## Formation energies in crystals that contain gallium

For 7 crystals that contain gallium, formation energies were calculated with PBEsol, using VASP. The table gives the results. The mean atomic mass is not a calculated result. It follows from the formula.

```
crystal      structure  formation energy (eV/atom)  mean atomic mass (u)
GaCuO2            Cmmm                       -1.17                  41.3
Rb4AlGa3O8       P-4m2                       -1.98                  44.1
GaWN2         P6_3/mmc                       -0.21                  70.4
AlGaIn2As4        Pmm2                       -0.27                  78.3
Ga10Sb7As2P         Pm                       -0.15                  86.5
AlGa5Sb6          P3m1                       -0.10                  92.2
GaIn5Sb6         P-4m2                       -0.07                 114.5
```

As a rule, where the formation energy is higher, the mean atomic mass is higher too. The tendency does not always hold. For GaCuO2, the formation energy is higher than for Rb4AlGa3O8 (-1.17 eV/atom against -1.98 eV/atom), and still its mean atomic mass is lower (41.3 u against 44.1 u). Averaged over the 3 crystals that contain antimony, the formation energy comes to -0.11 eV/atom. Over the others it comes to -0.91 eV/atom. Of all entries, GaIn5Sb6 shows the highest formation energy (-0.07 eV/atom) and Rb4AlGa3O8 the lowest (-1.98 eV/atom).